**Work function and mean nearest-neighbour distance of films with (10-10) faces that contain tellurium**

Below are the work function and mean nearest-neighbour distance of 9 films with (10-10) faces that contain tellurium, all computed with PBEsol using GPAW 26.7.0.

| crystal | crystal structure | film | work function (eV) | mean nearest-neighbour distance (Å) |
|---|---|---|---|---|
| CrTe(10-10) | NiAs type | 7.0 Å | 4.535 | 2.741 |
| Mn3CrTe4(10-10) | P-3m1 | 7.1 Å | 4.538 | 2.716 |
| Ge2TeSe(10-10) | – | 7 Å, Se at the surface | 4.654 | 2.737 |
| PdTe(10-10) | NiAs type | 7.2 Å | 4.737 | 2.706 |
| RhTe2(10-10) | CdI2 type | 6.8 Å | 4.760 | 2.588 |
| Ni3Te4I2(10-10) | – | 10 Å, I at the surface | 4.811 | 2.540 |
| PtTe2(10-10) | – | 14 Å, Te at the surface | 4.848 | 2.651 |
| Ni3P2Te4(10-10) | – | 10 Å, P at the surface | 4.976 | 2.374 |
| Pt2Te3S(10-10) | – | 14 Å, S at the surface | 5.490 | 2.583 |

Where the mean nearest-neighbour distance is larger, the work function is usually smaller. Not all crystals follow this. Ge2TeSe(10-10) has a larger mean nearest-neighbour distance than Mn3CrTe4(10-10) (2.737 Å against 2.716 Å) but a larger work function (4.654 eV against 4.538 eV). Pt2Te3S(10-10) tops the table in work function with 5.490 eV, while CrTe(10-10) is at the bottom with 4.535 eV.